## Electron affinity, ionisation energy and band gap of films that contain cadmium

I ran PBE calculations in VASP for 10 films that contain cadmium and collected their electron affinity, ionisation energy and band gap in the table below. All structures used here had already been relaxed with PBEsol.

```
crystal           crystal structure    film  electron affinity (eV)  ionisation energy (eV)  band gap (eV)
CaCd2As2(11-20)               P-3m1   8.7 Å                    3.73                    4.20            0.5
CrCdTeS(11-20)                 P3m1   7.6 Å                    4.35                    4.60            0.3
CdSe(11-20)                wurtzite   4.3 Å                    3.67                    5.85            2.2
ZnCdSe2(010)                     Cm   4.1 Å                    3.49                    5.90            2.4
CdPbTe2(11-20)                 R-3m   4.4 Å                    3.80                    4.84            1.0
ZnCdTeSe(11-20)                P3m1   8.6 Å                    3.79                    5.53            1.7
CdSnO3(0001)                    R-3   5.0 Å                    4.04                    6.06            2.0
Mg2ZnCdO4(11-20)               P3m1   6.6 Å                    3.92                    5.71            1.8
ZnCd2SeS2(010)                 Imm2  12.2 Å                    4.19                    5.70            1.5
MgZn2CdS4(11-20)               P3m1   9.8 Å                    3.61                    5.98            2.4
```

Of all entries, CrCdTeS(11-20) shows the largest electron affinity (4.35 eV), while ZnCdSe2(010) shows the smallest electron affinity (3.49 eV). In general, a larger band gap goes with a smaller electron affinity in this set, with some exceptions. An example against the trend: CdSnO3(0001) has a larger band gap than CaCd2As2(11-20), 2.0 eV compared with 0.5 eV, and still a larger electron affinity, 4.04 eV compared with 3.73 eV.